Computed Young's modulus, density and longitudinal speed of sound for a set of crystals that contain nitrogen

For 19 crystals that contain nitrogen, the table gives the Young's modulus, density and longitudinal speed of sound as calculated with r2SCAN+D3(BJ). The calculations were run in the unnamed plane-wave code. The mean atomic mass in the table is not a result of the calculations. It follows directly from the chemical formula.

```
crystal        structure  Young's modulus (GPa)  density (g/cm³)  longitudinal speed of sound (km/s)  mean atomic mass (u)
Sr6GaN5         P6_3/mcm                  83.64            4.478                                5.00                  55.5
GaInN2              R-3m                 285.39            8.119                                6.69                  53.1
YScInN3             P3m1                 285.90            6.325                                7.37                  48.5
ScInN2              P3m1                 133.82            5.274                                6.32                  46.9
YSc2InN4          I4/mmm                 319.37            5.826                                7.96                  43.7
GaN             wurtzite                 289.14            6.168                                7.58                  41.9
TiNbCN            P4/mmm                 522.56            6.706                                9.42                  41.7
Al2Ga3InN6          C2/m                 376.38            6.732                                8.14                  38.5
ScGa2N3               Cm                 193.62            5.119                                7.32                  37.7
ScGaN2              P3m1                 166.01            4.646                                7.30                  35.7
AlGa2N3           Cmc2_1                 302.04            5.270                                8.34                  34.7
YScAlN3             P3m1                 316.97            4.981                                8.72                  33.8
Sc2GaN3             Immm                 343.73            5.237                                8.80                  33.6
Sc4AlGaN6           C2/m                 373.97            4.762                                9.49                  30.0
Sc2CN             P4/mmm                 296.38            4.037                                9.28                  29.0
Sc4C3N             Pm-3m                 240.03            3.884                                8.80                  28.7
Sc2AlN3             Immm                 408.18            4.270                               10.34                  26.5
AlN             wurtzite                 330.87            3.302                               10.89                  20.5
CuH12C4N20Cl2       P4nc                  27.98            2.034                                4.22                  12.2
```

The longitudinal speed of sound mostly follows the Young's modulus, so that a higher Young's modulus tends to come with a higher longitudinal speed of sound. This does not hold for Al2Ga3InN6 and Sc2CN. Although Al2Ga3InN6 has the higher Young's modulus of the two (376.38 GPa against 296.38 GPa), its longitudinal speed of sound is lower, at 8.14 km/s against 9.28 km/s. Another case that does not follow the tendency is YSc2InN4 compared with Sc4C3N. With 319.37 GPa, YSc2InN4 has the higher Young's modulus of the two, against 240.03 GPa for Sc4C3N, but its longitudinal speed of sound of 7.96 km/s is lower than the 8.80 km/s found for Sc4C3N. The two ends of the Young's modulus column are TiNbCN, whose value of 522.56 GPa is the highest, and CuH12C4N20Cl2, whose value of 27.98 GPa is the lowest. Among the crystals, 6 contain aluminium. Their mean Young's modulus is 351.40 GPa, compared with 245.20 GPa for the remaining ones.